### A comparison of crystals that contain titanium by density of states near the Fermi level, volume per atom and maximum zone-centre phonon frequency without LO shift

I used the unnamed code with r2SCAN to calculate the density of states near the Fermi level, volume per atom and maximum zone-centre phonon frequency without LO shift for 10 crystals that contain titanium. The table gives the values I obtained.

\begin{tabular}{lrrrr}
\hline
crystal & structure & DOS within 0.2 eV of the Fermi level (states/eV per atom) & volume per atom (Å³) & max. phonon at Γ, no LO shift (cm⁻¹) \\
\hline
TiTaCN & P4/mmm & 0.3 & 10.35 & 614.9 \\
ZrTiC2 & I4\_1/amd & 0.1 & 11.68 & 614.4 \\
TiNbMoC2 & R3m & 0.3 & 12.16 & 627.4 \\
TiRuWC & P6\_3mc & 0.6 & 12.65 & 675.6 \\
TiNi2Pt & Heusler & 0.7 & 12.83 & 202.5 \\
HfTiSi4 & F222 & 0.3 & 15.04 & 402.6 \\
HfTiAsC & P4/mmm & 0.4 & 15.36 & 474.1 \\
TiMo3 & P2/m & 0.8 & 15.62 & 276.1 \\
Ti2NbAl5 & P4/mmm & 0.4 & 15.94 & 343.3 \\
TiSe2 & P4\_2/mnm & 0.1 & 22.75 & 313.0 \\
\hline
\end{tabular}

When I compared the maximum zone-centre phonon frequency without LO shift with the volume per atom, a higher maximum zone-centre phonon frequency without LO shift was most of the time linked to a smaller volume per atom. An example that breaks the pattern is Ti2NbAl5 compared with TiNi2Pt. Its maximum zone-centre phonon frequency without LO shift (343.3 cm⁻¹) is higher than that of TiNi2Pt (202.5 cm⁻¹), and still its volume per atom (15.94 Å³) is larger than the 12.83 Å³ of TiNi2Pt. If I only take the 5 crystals that contain carbon, the mean volume per atom is 12.44 Å³. The other crystals give a mean of 16.44 Å³. I found the largest volume per atom for TiSe2, at 22.75 Å³, while the smallest belongs to TiTaCN, at 10.35 Å³.